# Crystals of four elements: density, shear modulus and elastic constant C11

Calculated density, shear modulus and elastic constant C11 for 9 crystals of four elements. Method PBEsol, program unnamed.

```
crystal     structure  density (g/cm³)  shear modulus (GPa)  C11 (GPa)
K3NaSe2O8       P-3m1             3.18                 17.6         56
Ga4CdBi4S         R3m             6.89                 21.9         78
BaSr3Sb2O        I4mm             5.06                 25.9         84
MgInAsSe          R3m             4.44                 19.9         87
GaInAsN           R3m             6.03                 38.0        153
La2TiPbO6         R-3             7.09                 41.9        217
TiMo2SiC4        P3m1             5.42                 54.4        299
Mn2CoIrGe2      P-6m2            10.91                 48.7        306
Ca2TiFeO6      P4/mmm             4.30                104.4        331
```

The highest elastic constant C11 belongs to Ca2TiFeO6 (331 GPa) and the lowest to K3NaSe2O8 (56 GPa). In most rows a higher elastic constant C11 goes with a higher shear modulus. MgInAsSe vs Ga4CdBi4S: the elastic constant C11 of MgInAsSe is higher (87 GPa vs 78 GPa), its shear modulus lower (19.9 GPa vs 21.9 GPa). Contrary to the trend. Crystals that contain titanium: 3, mean elastic constant C11 282 GPa. All others: mean 127 GPa.